### Films with (100) faces: density of states near the Fermi level and work function

The table below lists the density of states near the Fermi level and work function of 15 films with (100) faces, calculated with optB88-vdW in SIESTA 5.4.2. Before these calculations, all structures had been relaxed with PBE.

| crystal | crystal structure | film | DOS within 0.2 eV of the Fermi level (states/eV per atom) | work function (eV) |
|---|---|---|---|---|
| MoSiGe(100) | Cmmm | 4.6 Å | 0.65 | 4.4 |
| WSi2(100) | I4/mmm | 4.8 Å | 0.87 | 4.9 |
| ZrInCuBi(100) | P4/nmm | 4.2 Å | 0.51 | 4.4 |
| ZrTe(100) | Pnma | 11.1 Å | 0.81 | 4.6 |
| Ir2B3(100) | C2/m | 10.5 Å | 0.27 | 5.3 |
| FeNi4(100) | C2/m | 3.6 Å | 1.58 | 4.9 |
| WMoSi4(100) | C2/m | 3.9 Å | 1.13 | 4.5 |
| Ti3VCN(100) | Imm2 | 6.1 Å | 0.82 | 3.3 |
| Ni2SiGe(100) | Pmn2_1 | 8.5 Å | 0.48 | 4.6 |
| TiAgPd2(100) | Pmmn | 9.2 Å | 0.68 | 4.7 |
| CoNiSi4(100) | C2/m | 12.4 Å | 0.27 | 5.0 |
| InAg3(100) | C2/m | 15.1 Å | 0.30 | 4.3 |
| NbVO4(100) | Imm2 | 6.0 Å | 0.29 | 4.3 |
| LaRhGe3(100) | I4mm | 8.9 Å | 0.51 | 4.0 |
| NiPdGe2(100) | Pmn2_1 | 14.3 Å | 0.42 | 4.6 |

Between work function and density of states near the Fermi level, the table shows no evident trend.